In the table, 9 aluminium vacancies are given with their maximum atomic spin moment and maximum gap near the Fermi level, which were obtained from HSE06@PBE calculations in GPAW 26.7.0. Prior to these calculations, the structures were relaxed with PBE.

| crystal | crystal structure | defect | max. spin moment of an atom (μB) | max. gap near the Fermi level (eV) |
|---|---|---|---|---|
| Al2InN3 | Cm | Al vacancy (site 2 of 4), cell of 35 atoms | 0.23 | 1.0 |
| Al3Ga2InN6 | Cm | Al vacancy (site 1 of 3), cell of 35 atoms | 0.23 | 1.1 |
| AlGa2N3 | P3m1 | Al vacancy (site 1 of 2), cell of 35 atoms | 0.25 | 1.4 |
| LiAl5S8 | F-43m | Al vacancy (6-fold site), cell of 27 atoms | 0.26 | 1.4 |
| Al2S3 | P6_1 | Al vacancy (5-fold site), cell of 29 atoms | 0.27 | 1.8 |
| Al2GaInO6 | Cm | Al vacancy (6-fold site), cell of 29 atoms | 0.39 | 2.5 |
| AlH3 | Pnnm | Al vacancy (site 1 of 2), cell of 47 atoms | 0.11 | 2.6 |
| AlN | wurtzite | Al vacancy, −1.5% biaxial strain in the (0001) plane, cell of 35 atoms | 0.22 | 3.2 |
| Al3GaO6 | Cm | Al vacancy (site 2 of 3), cell of 29 atoms | 0.44 | 3.6 |

The largest maximum gap near the Fermi level in the table is found for the Al vacancy in Al3GaO6 (3.6 eV), the smallest for the Al vacancy in Al2InN3 (1.0 eV). The maximum atomic spin moment cannot be told from the maximum gap near the Fermi level here, since no clear relation between the two is found.